Listed here are 7 crystals of space group P-6m2 with their longitudinal speed of sound, elastic constant C13, Debye temperature and minimum optical phonon frequency, all calculated at the PBEsol level using the unnamed code.

```
crystal    longitudinal speed of sound (km/s)  C13 (GPa)  elastic Debye temperature (K)  min. optical phonon at Γ (cm⁻¹)
BaBi                                     2.66         14                          135.3                            56.69
Nb4Se3S                                  5.98        118                          437.0                            91.19
TiCo6W                                   6.54        154                          540.4                           132.30
Mo2BAs                                   6.99        179                          557.6                           204.22
ScAlIn2O6                                7.01        115                          524.3                            81.55
Nb4WC2N3                                 8.01        146                          699.6                            98.10
Ti4AlSiN2                                8.62        116                          731.9                           114.22
```

Crystals with a higher Debye temperature tend to have a higher longitudinal speed of sound as well. One exception is TiCo6W, whose Debye temperature of 540.4 K is higher than the 524.3 K of ScAlIn2O6, whilst its longitudinal speed of sound, 6.54 km/s, is lower than 7.01 km/s. Ti4AlSiN2 has the highest Debye temperature in the table (731.9 K), and BaBi the lowest Debye temperature (135.3 K). Whether each of these crystals can actually be made is not something these calculations show. Some exist only on paper.